**Young's modulus and transverse speed of sound for crystals of two elements**

For 15 crystals of two elements, the Young's modulus and transverse speed of sound were calculated in UPET 0.3.1 at the PET-OMat-S level and are listed in the table.

| crystal | structure | Young's modulus (GPa) | transverse speed of sound (km/s) |
|---|---|---|---|
| CoRu | Cmcm | 314 | 3.4 |
| CoNi2 | C2/m | 247 | 3.3 |
| CuIr | R-3m | 246 | 2.4 |
| NbMo | Cmm2 | 156 | 2.5 |
| YP | rock salt | 137 | 3.6 |
| Si11Sn | P-4m2 | 132 | 4.4 |
| NiSi2 | fluorite | 108 | 2.9 |
| MnZn6 | Cmmm | 103 | 2.4 |
| YCu | CsCl type | 87 | 2.4 |
| Cr2Te3 | R-3 | 63 | 2.0 |
| SiSn4 | R-3m | 58 | 2.1 |
| In2Ni | I4/mcm | 56 | 1.6 |
| GeSb | rock salt | 53 | 1.7 |
| Li2In | Cmcm | 51 | 2.4 |
| SnSe2 | I-42d | 14 | 1.1 |

Crystals with a higher transverse speed of sound mostly have a higher Young's modulus as well. The tendency does not hold for NiSi2 and CuIr. With a transverse speed of sound of 2.9 km/s against 2.4 km/s, NiSi2 still has a Young's modulus of 108 GPa, which is lower than the 246 GPa of CuIr.